Table of volume per atom, lattice parameter c and effective electron mass for crystals of space group R3c that contain oxygen

We calculate the volume per atom, lattice parameter c and effective electron mass of 10 crystals of space group R3c that contain oxygen with PBE in Quantum ESPRESSO, and the table below gives the results.

```
crystal  volume per atom (Å³)  c (Å)  electron mass (mₑ)
MgSiO3                   8.65  12.57                 0.4
LuAlO3                  10.22  13.02                 0.4
AlGaO3                   9.40  13.35                 0.3
CrGaO3                  10.02  13.60                 1.9
CrInO3                  11.26  13.85                 0.4
NaNbO3                  12.31  13.90                 1.0
ScGaO3                  10.97  13.94                 0.5
GaInO3                  11.47  14.02                 0.2
ZnSnO3                  11.69  14.20                 0.2
TiRuO3                  10.39  15.16                 1.3
```

The lattice parameter c ranges from 12.57 Å for MgSiO3 to 15.16 Å for TiRuO3. The volume per atom tends to rise with the lattice parameter c: where the lattice parameter c is larger, the volume per atom is mostly larger too. The tendency does not hold for TiRuO3 and NaNbO3. Although TiRuO3 has the larger lattice parameter c of the two, 15.16 Å against 13.90 Å, its volume per atom of 10.39 Å³ is smaller than the 12.31 Å³ of NaNbO3. With PBE, volumes usually come out slightly too large and densities slightly too low.